# Mean nearest-neighbour distance, Poisson's ratio, transverse speed of sound and longitudinal speed of sound calculated for crystals that contain silicon

The table below gives the mean nearest-neighbour distance, Poisson's ratio, transverse speed of sound and longitudinal speed of sound for 6 crystals that contain silicon. All values were obtained from MACE-MPA-0 calculations carried out in MACE.

```
crystal                mean nearest-neighbour distance (Å)  Poisson's ratio  transverse speed of sound (km/s)  longitudinal speed of sound (km/s)
ZrSi3O8 (Cmmm)                                        1.82             0.24                              5.85                               9.973
Ta6SiGe (Pm-3)                                        2.60             0.31                              2.61                               5.020
NbSiC2 (P6_3mc)                                       1.97             0.32                              3.25                               6.355
PtIrSiGe (Pmn2_1)                                     2.46             0.33                              2.38                               4.718
Hf4Si2GeSnO16 (P-4m2)                                 1.81             0.34                              3.22                               6.502
MgAg2SiSe4 (I-4)                                      2.44             0.37                              1.66                               3.702
```

The largest mean nearest-neighbour distance in the table belongs to Ta6SiGe (2.60 Å) and the smallest mean nearest-neighbour distance to Hf4Si2GeSnO16 (1.81 Å). In general, the mean nearest-neighbour distance decreases as the longitudinal speed of sound increases, so that a higher longitudinal speed of sound mostly goes with a smaller mean nearest-neighbour distance. For Ta6SiGe and MgAg2SiSe4 the trend is reversed: Ta6SiGe has the higher longitudinal speed of sound of the two (5.020 km/s against 3.702 km/s), while its mean nearest-neighbour distance is larger (2.60 Å against 2.44 Å). Whether all of these crystals can actually be made is not something these calculations can show, and some are known only on paper.